## Density, band gap and mean nearest-neighbour distance of crystals that contain oxygen

Here we look at 12 crystals that contain oxygen. The table shows their density, band gap and mean nearest-neighbour distance. We calculated these values with PBEsol, using Quantum ESPRESSO 7.5.

```json
[
  {"crystal": "SiO2 (P4_12_12)", "density (g/cm³)": 2.255, "band gap (eV)": 5.587, "mean nearest-neighbour distance (Å)": 1.620},
  {"crystal": "ZrTiO4 (C2)", "density (g/cm³)": 4.385, "band gap (eV)": 2.578, "mean nearest-neighbour distance (Å)": 1.929},
  {"crystal": "Y2Fe2S3O3 (P-4m2)", "density (g/cm³)": 4.845, "band gap (eV)": 0.000, "mean nearest-neighbour distance (Å)": 2.134},
  {"crystal": "K3TaNbSbO9 (Amm2)", "density (g/cm³)": 5.758, "band gap (eV)": 2.337, "mean nearest-neighbour distance (Å)": 2.149},
  {"crystal": "BaNbAl2O6 (I-42m)", "density (g/cm³)": 5.957, "band gap (eV)": 0.000, "mean nearest-neighbour distance (Å)": 2.015},
  {"crystal": "LaYAl2O6 (Pmma)", "density (g/cm³)": 5.985, "band gap (eV)": 3.949, "mean nearest-neighbour distance (Å)": 1.980},
  {"crystal": "SbO2 (rutile)", "density (g/cm³)": 6.249, "band gap (eV)": 0.000, "mean nearest-neighbour distance (Å)": 2.134},
  {"crystal": "SrCaZrPtO6 (Pmmm)", "density (g/cm³)": 6.515, "band gap (eV)": 0.000, "mean nearest-neighbour distance (Å)": 2.150},
  {"crystal": "RbBiO3 (cubic perovskite)", "density (g/cm³)": 7.326, "band gap (eV)": 0.000, "mean nearest-neighbour distance (Å)": 2.310},
  {"crystal": "Ca2HfPtO6 (C2/m)", "density (g/cm³)": 7.740, "band gap (eV)": 1.382, "mean nearest-neighbour distance (Å)": 2.094},
  {"crystal": "TaMoO4 (P2_1/c)", "density (g/cm³)": 8.928, "band gap (eV)": 0.000, "mean nearest-neighbour distance (Å)": 2.014},
  {"crystal": "TlO (I4/mmm)", "density (g/cm³)": 9.069, "band gap (eV)": 0.000, "mean nearest-neighbour distance (Å)": 2.289}
]
```

Which crystal has the largest mean nearest-neighbour distance? The answer is RbBiO3, with 2.310 Å. The smallest mean nearest-neighbour distance is found for SiO2, with 1.620 Å. There is a tendency in the table. Crystals with a larger band gap generally show a smaller mean nearest-neighbour distance. It holds for most crystals, but not necessarily for all. Be careful with this trend. For K3TaNbSbO9, the band gap is 2.337 eV and the mean nearest-neighbour distance is 2.149 Å. For TaMoO4, the band gap is 0.000 eV and the mean nearest-neighbour distance is 2.014 Å. Here the larger band gap comes with a mean nearest-neighbour distance that is larger.

A measured band gap is usually larger than one calculated with PBEsol.